Density, maximum atomic spin moment and volume per atom of crystals that contain cobalt from calculation

For 17 crystals that contain cobalt, the density, maximum atomic spin moment and volume per atom given in the table were obtained from PBE calculations performed with the unnamed code.

| crystal | density (g/cm³) | max. spin moment of an atom (μB) | volume per atom (Å³) |
|---|---|---|---|
| Ta3AlCo8 (R3m) | 11.6 | 0.5 | 12.5 |
| CoNiPd2O4 (C2/m) | 7.6 | 0.7 | 10.8 |
| ZnCoNiO4 (Imma) | 5.9 | 0.8 | 9.9 |
| Co3Ge2 (P-6m2) | 8.2 | 0.9 | 13.0 |
| Co3Cu3Sn2 (R-3m) | 9.1 | 1.5 | 13.8 |
| FeCo2MoP2 (P-62m) | 7.9 | 1.8 | 11.6 |
| Co3Ni2Pd2 (I4mm) | 9.8 | 1.9 | 12.3 |
| CoNiCuRh (Cm) | 9.7 | 1.9 | 12.2 |
| CoPd (P3m1) | 10.3 | 2.0 | 13.4 |
| Co2Au4Pd3Sb3 (P3m1) | 10.9 | 2.0 | 20.1 |
| SrCo3O4 (Pm-3m) | 5.8 | 2.5 | 11.8 |
| MnFe5CoNi (P4/mmm) | 8.2 | 2.5 | 11.5 |
| Al3FeCo4 (Im-3m) | 6.7 | 2.7 | 11.6 |
| Fe2CoNi5 (Pmmm) | 8.7 | 2.8 | 11.1 |
| FeCoPd2 (P4/mmm) | 10.0 | 3.1 | 13.6 |
| MnFe2CoNi2Pt2 (C2/m) | 11.9 | 3.2 | 12.8 |
| MnFe3CoPt3 (P-4m2) | 13.2 | 3.5 | 13.6 |

The highest density in the table is found for MnFe3CoPt3, at 13.2 g/cm³, and the lowest for SrCo3O4, at 5.8 g/cm³. The density and the volume per atom tend to increase together, so that crystals whose density is higher mostly show a larger volume per atom. This trend does not hold for every pair, however. Of Ta3AlCo8 and Co3Cu3Sn2, Ta3AlCo8 has the higher density (11.6 g/cm³ against 9.1 g/cm³), yet its volume per atom (12.5 Å³) is smaller than that of Co3Cu3Sn2 (13.8 Å³). The density of a crystal is its mean atomic mass over its volume per atom. Taking the mass in u and the volume in Å³, the density in g/cm³ is this ratio times 1.6605.